For 14 crystals of four elements, the formation energy, density and volume per atom were calculated with SevenNet-0. The calculations were run in SevenNet 0.13.0, and the results are collected in the table below. The mean atomic mass is not a calculated result. It follows directly from the chemical formula.

```
crystal       structure  formation energy (eV/atom)  mean atomic mass (u)  density (g/cm³)  volume per atom (Å³)
AlGaSbP             R3m                       -0.26                 62.36            4.093                  25.3
VSn3TeS7            R3m                       -0.46                 63.26            4.336                  24.2
Al4Ga4P7N            Cm                       -0.48                 38.60            3.252                  19.7
Hf3CoPd2Ge3        Amm2                       -0.77                113.90           11.440                  16.5
NiCu4AgSn2           Pm                       -0.01                 82.27            9.152                  14.9
La2YNbO7           Ama2                       -3.32                 51.97            5.900                  14.6
MgZnGe2O4          P3m1                       -1.43                 37.37            4.394                  14.1
MgGe2SnN4            Cm                       -0.11                 43.04            5.089                  14.0
Ba3ZrAl2O8           Cm                       -2.92                 48.94            5.837                  13.9
CoNiCu4Sn2         Amm2                       -0.02                 76.15            9.152                  13.8
Ni3Pd2Ir3Si4         Pm                       -0.60                 89.83           11.305                  13.2
SrCaTi2O6          P4mm                       -3.16                 31.94            4.345                  12.2
Mg4GeSnO8          P3m1                       -2.21                 29.75            4.119                  12.0
ZrHfTi2O8           I-4                       -3.27                 41.12            6.274                  10.9
```

A higher density usually goes together with a higher mean atomic mass in this table. ZrHfTi2O8 and VSn3TeS7 run against this tendency. ZrHfTi2O8 has the higher density (6.274 g/cm³ against 4.336 g/cm³), yet its mean atomic mass is lower (41.12 u against 63.26 u). The density of VSn3TeS7 is lower than that of ZrHfTi2O8 despite its heavier atoms. The explanation lies in the volume per atom. For VSn3TeS7 it is 24.2 Å³, and for ZrHfTi2O8 it is 10.9 Å³. Density is the mean atomic mass divided by this volume, so the larger volume of VSn3TeS7 accounts for the difference. Averaged over the 3 crystals that contain nickel, the density is 9.870 g/cm³. The remaining crystals average 5.371 g/cm³.